Calculated density, volume per atom, elastic constant C12 and elastic constant C11 of crystals of two elements

Calculations with PBEsol in CP2K yielded the density, volume per atom, elastic constant C12 and elastic constant C11 of 9 crystals of two elements, which are listed below.

| crystal | density (g/cm³) | volume per atom (Å³) | C12 (GPa) | C11 (GPa) |
|---|---|---|---|---|
| InPd (CsCl type) | 10.6 | 17.358 | 125.4 | 155.3 |
| CoS (rock salt) | 6.2 | 12.233 | 100.2 | 325.7 |
| MoSi2 (P6_222) | 6.3 | 13.350 | 77.5 | 437.1 |
| GaAs (wurtzite) | 5.2 | 23.229 | 42.5 | 124.2 |
| GaSn2 (fluorite) | 6.2 | 27.387 | 41.9 | 55.0 |
| TiP (rock salt) | 4.3 | 15.062 | 39.8 | 364.9 |
| GaSb (zinc blende) | 5.4 | 29.447 | 34.8 | 77.3 |
| SiSn3 (P-4m2) | 4.9 | 32.273 | 20.5 | 81.3 |
| LiSb (P4/mmm) | 4.9 | 21.626 | 4.9 | 120.4 |

The highest density in the table is that of InPd, at 10.6 g/cm³, whereas TiP, at 4.3 g/cm³, has the lowest. There is a tendency for the elastic constant C12 to increase along with the density: crystals with a higher density mostly have a higher elastic constant C12. One departure from the trend involves SiSn3 and TiP: SiSn3 has the higher density of the two (4.9 g/cm³ versus 4.3 g/cm³) but the lower elastic constant C12 (20.5 GPa versus 39.8 GPa).